Below are 11 crystals of two elements. The columns give their Young's moduli. These values come from optB88-vdW calculations in CP2K. Mean atomic mass is taken from the formula. It is not part of the computed results.

| crystal | Young's modulus (GPa) | mean atomic mass (u) |
|---|---|---|
| AuI (P4_2/ncm) | 19.9 | 161.9 |
| AuBr (P4_2/ncm) | 21.9 | 138.4 |
| HfSe2 (Pa-3) | 94.1 | 112.1 |
| Zr2Pd (I4/mmm) | 126.7 | 96.3 |
| PdGe (Pnma) | 113.6 | 89.5 |
| TiSe2 (CdI2 type) | 55.0 | 68.6 |
| PdP2 (Pa-3) | 217.6 | 56.1 |
| GeS (rock salt) | 112.7 | 52.3 |
| AlAs (zinc blende) | 103.7 | 51.0 |
| TiB (rock salt) | 211.3 | 29.3 |
| AlN (zinc blende) | 310.7 | 20.5 |

The Young's modulus mostly falls as the mean atomic mass grows. A few crystals may break this pattern. Zr2Pd and AlAs go against this tendency. Zr2Pd has the higher mean atomic mass, 96.3 u against 51.0 u. Yet its Young's modulus is higher, 126.7 GPa against 103.7 GPa. Of all crystals here, AlN has the highest Young's modulus. Its value is 310.7 GPa. The lowest Young's modulus is that of AuI, at 19.9 GPa.